Crystals of space group P4/nmm: band gap and lattice parameter a

Below are band gap and lattice parameter a of 9 crystals of space group P4/nmm. All values come from r2SCAN+D3(BJ) calculations in GPAW 26.7.0.

| crystal | band gap (eV) | a (Å) |
|---|---|---|
| SnO | 0.000 | 3.7881 |
| ZnSe | 2.070 | 4.0631 |
| CsLiS | 2.857 | 4.4476 |
| BaCuSF | 1.877 | 4.0748 |
| SrPbBr4 | 2.998 | 5.6969 |
| CsKS | 2.983 | 5.0644 |
| PbO | 1.538 | 3.9702 |
| BaCuSeF | 1.732 | 4.2034 |
| BaCuTeF | 1.192 | 4.4007 |

Of the crystals listed, SrPbBr4 has the largest band gap (2.998 eV) and SnO the smallest band gap (0.000 eV). The band gap and the lattice parameter a largely follow each other: a larger band gap usually comes with a larger lattice parameter a. The trend does not hold for ZnSe and BaCuTeF. With 2.070 eV against 1.192 eV, the band gap of ZnSe is larger, while its lattice parameter a, 4.0631 Å against 4.4007 Å, is smaller. Of the crystals listed, 3 contain sulfur. Their mean band gap is 2.572 eV, compared with 1.588 eV for the others. The series BaCuSF 1.877 eV, BaCuSeF 1.732 eV, BaCuTeF 1.192 eV varies one element down a group, and the band gap goes down with every step.